The values in this table are calculated formation energy and volume per atom for 7 crystals that contain tantalum, obtained with r2SCAN as implemented in VASP 6.6.1.

```
crystal	formation energy (eV/atom)	volume per atom (Å³)
TiTaCo5Ru (Pmm2)	-0.0920	11.920
Sr2TaInO6 (I4/m)	-2.9993	13.503
Ta2ReMoP4 (Pmm2)	-0.6815	14.935
TaPd5 (C2/m)	-0.4000	15.191
Ta3AgPtW3 (Pmmm)	0.0722	16.661
TaSi2Ge2C (Cm)	0.3122	17.149
LuTaS2 (P-6m2)	-1.1257	20.959
```

LuTaS2 has the largest volume per atom, 20.959 Å³, while TiTaCo5Ru has the smallest, 11.920 Å³. The formation energy and the volume per atom show no clear relation in this table.